### Table of films with (100) faces with electron affinity and minimum direct gap

We calculate electron affinity and minimum direct gap for 9 films with (100) faces with HSE06, running the unnamed code, and list the results below. We take structures that were relaxed beforehand with r2SCAN, not with the method of these calculations.

| crystal | crystal structure | film | electron affinity (eV) | minimum direct gap (eV) |
|---|---|---|---|---|
| Li2MgZrO4(100) | I-4m2 | 10.5 Å | 1.46 | 4.77 |
| In2AgAsSe2(100) | I-4m2 | 10.7 Å | 4.59 | 0.20 |
| KLaTiO4(100) | P4/nmm | 9.5 Å | 1.12 | 4.22 |
| FeAsSe(100) | P2_1/c | 10.7 Å | 4.42 | 1.10 |
| Al2CuAsSe2(100) | I-4m2 | 7.9 Å | 4.15 | 1.00 |
| RhP2(100) | P2_1/c | 10.6 Å | 5.25 | 0.38 |
| Cu2GeS3(100) | Imm2 | 5.6 Å | 5.03 | 0.70 |
| Ag2S3(100) | Fdd2 | 9.0 Å | 4.49 | 1.65 |
| BaSrCa2Sb2O(100) | I4mm | 4.8 Å | 1.50 | 1.12 |

The table shows the minimum direct gap mostly running against the electron affinity: larger electron affinity, smaller minimum direct gap. Ag2S3(100) and Al2CuAsSe2(100) do not fit the tendency. With the larger electron affinity (4.49 eV against 4.15 eV), Ag2S3(100) still has the larger minimum direct gap (1.65 eV against 1.00 eV).